Each row of the table is one of 14 films with (100) faces. The columns give surface energy and work function, calculated with r2SCAN and the program VASP 6.6.1.

```
crystal          crystal structure    film  surface energy (J/m²)  work function (eV)
Cu3SbTe4(100)                I-42m  12.1 Å                    0.5               5.041
Ga2AgAsSe2(100)              I-4m2   8.0 Å                    0.5               4.549
SrAl4(100)                  I4/mmm   8.8 Å                    0.9               3.747
LaMg2Zn2(100)               I4/mmm   8.6 Å                    1.0               3.319
RhP2(100)                   P2_1/c   5.3 Å                    1.2               5.105
NiPdGe2(100)                Pmn2_1   5.3 Å                    1.3               4.462
NbAs2(100)                    C2/m   8.1 Å                    1.5               4.760
ThAgPO(100)                 P4/nmm   5.9 Å                    1.6               3.443
YCu2Si2(100)                I4/mmm   5.9 Å                    1.8               4.230
NbAl5Ni2(100)               I4/mmm   7.9 Å                    1.9               4.436
RhW(100)                      Pmma   8.8 Å                    2.6               4.852
PtRu(100)                   Pmn2_1   5.4 Å                    2.6               4.960
RuMo(100)                       C2   3.5 Å                    2.8               4.324
Mg3Zn2O5(100)                 C2/m  12.9 Å                    2.9               5.062
```

We look for a trend between the surface energy and the work function. This table shows none.